Take 8 point defects in crystals that contain molybdenum. Their maximum shift of a host atom, density of states near the Fermi level, defect formation energy and outward shift of the neighbours were worked out with PBE in Quantum ESPRESSO, and that is what the table shows.

| crystal | crystal structure | defect | max. shift of a host atom (Å) | DOS within 0.4 eV of the Fermi level (states/eV per atom) | defect formation energy (eV) | mean outward shift of neighbours (Å) |
|---|---|---|---|---|---|---|
| CuIrMo6 | P4/mmm | Ir-on-Mo antisite (next to 4 Cu and 8 Mo), cell of 32 atoms | 0.1 | 0.848 | −0.69 | 0.0 |
| AlPtMo6 | Pm-3 | Pt-on-Al antisite, cell of 32 atoms | 0.0 | 0.774 | 0.71 | 0.0 |
| WMo | P4/mmm | Mo-on-W antisite, +0.75% biaxial strain in the (001) plane, cell of 32 atoms | 0.0 | 0.556 | 0.06 | 0.0 |
| VMoN2 | P-3m1 | V-on-Mo antisite, cell of 36 atoms | 0.0 | 0.465 | −1.21 | 0.0 |
| WMoN2 | P6_3/mmc | Mo-on-W antisite, cell of 32 atoms | 0.0 | 0.423 | −0.60 | 0.0 |
| W2MoSi6 | Fmmm | Si vacancy (next to 3 Mo, 5 Si and 2 W), cell of 26 atoms | 0.1 | 0.348 | 2.65 | 0.0 |
| TiMoC2 | R-3m | Ti vacancy, cell of 27 atoms | 0.2 | 0.330 | 5.25 | 0.0 |
| WMoSi3Ge | P4mm | W-on-Ge antisite, cell of 24 atoms | 0.0 | 0.321 | 2.77 | 0.0 |

Looking across the table, a higher density of states near the Fermi level tends to come with a lower defect formation energy. An exception is the Pt-on-Al antisite in AlPtMo6: its density of states near the Fermi level is higher than that of the V-on-Mo antisite in VMoN2 (0.774 states/eV per atom against 0.465 states/eV per atom), yet its defect formation energy is higher (0.71 eV against −1.21 eV). If you split the table, the 4 crystals that contain tungsten come to a mean density of states near the Fermi level of 0.412 states/eV per atom, and the rest to 0.604 states/eV per atom. Here the defects carry no charge, and their energies assume atoms are exchanged with the pure elements.